This table holds 12 crystals of space group Pmn2_1. Each row gives the bulk modulus, Poisson's ratio and longitudinal speed of sound, calculated with PBEsol in the unnamed code.

| crystal | bulk modulus (GPa) | Poisson's ratio | longitudinal speed of sound (km/s) |
|---|---|---|---|
| HfGeO4 | 224.0 | 0.29 | 6.85 |
| HfSnO4 | 205.9 | 0.30 | 6.42 |
| ScTaO4 | 111.9 | 0.40 | 5.91 |
| ZrHfN | 192.2 | 0.29 | 5.59 |
| PdPtSi2 | 184.1 | 0.32 | 5.31 |
| Ge7C | 79.2 | 0.24 | 5.17 |
| Al2SbAs | 61.6 | 0.27 | 5.14 |
| Ge7Sn | 62.5 | 0.24 | 4.63 |
| ZnAg2SnS4 | 64.6 | 0.37 | 4.27 |
| BaCaH4 | 36.7 | 0.28 | 4.24 |
| GaInS2 | 35.2 | 0.21 | 3.77 |
| Bi2IBrO2 | 33.7 | 0.28 | 2.69 |

Bi2IBrO2 shows the lowest bulk modulus, 33.7 GPa. HfGeO4 shows the highest, 224.0 GPa. The bulk modulus and the longitudinal speed of sound tend to rise together. A higher bulk modulus usually goes with a higher longitudinal speed of sound. Al2SbAs has a bulk modulus of 61.6 GPa and a longitudinal speed of sound of 5.14 km/s. ZnAg2SnS4 has a higher bulk modulus, 64.6 GPa. Its longitudinal speed of sound, 4.27 km/s, is nonetheless lower. This pair goes against the trend. The mean bulk modulus is 207.4 GPa for the 3 crystals that contain hafnium and 74.4 GPa for all others.